## Change in volume per atom and distance to the site's neighbours of arsenic-doped crystals

The table below holds calculated values of change in volume per atom and distance to the site's neighbours for 10 arsenic-doped crystals. All of them come from PET-OMat-S runs in UPET.

```
crystal    crystal structure                                                             defect  change in volume (%)  mean distance to neighbours (Å)
Ti4Bi2O11               C2/m                                         As-doped, cell of 51 atoms                 0.329                             2.28
Si                   diamond                                         As-doped, cell of 54 atoms                 0.122                             2.45
TiSn3S8                 R-3m                                         As-doped, cell of 24 atoms                 1.729                             2.76
Al5Mo                   R-3c                                         As-doped, cell of 48 atoms                 0.410                             2.82
Cu2S                I4_1/amd                                         As-doped, cell of 24 atoms                 1.545                             2.37
ZnTe             zinc blende                                         As-doped, cell of 54 atoms                 1.105                             2.84
ZnS                   P6_3mc                                         As-doped, cell of 48 atoms                 0.897                             2.39
Au5Sn                    R32                                         As-doped, cell of 24 atoms                -1.028                             2.97
SiC7                   P-42m  As-doped, −1% biaxial strain in the (001) plane, cell of 32 atoms                 0.312                             1.80
SiO2                      C2                                         As-doped, cell of 36 atoms                 1.189                             2.29
```

The table reveals no clear link between the distance to the site's neighbours and the change in volume per atom. The mean distance to the site's neighbours is 2.18 Å for the 3 crystals that contain silicon and 2.63 Å for all others. As-doped SiC7 shows the smallest distance to the site's neighbours, 1.80 Å, and As-doped Au5Sn the largest, 2.97 Å.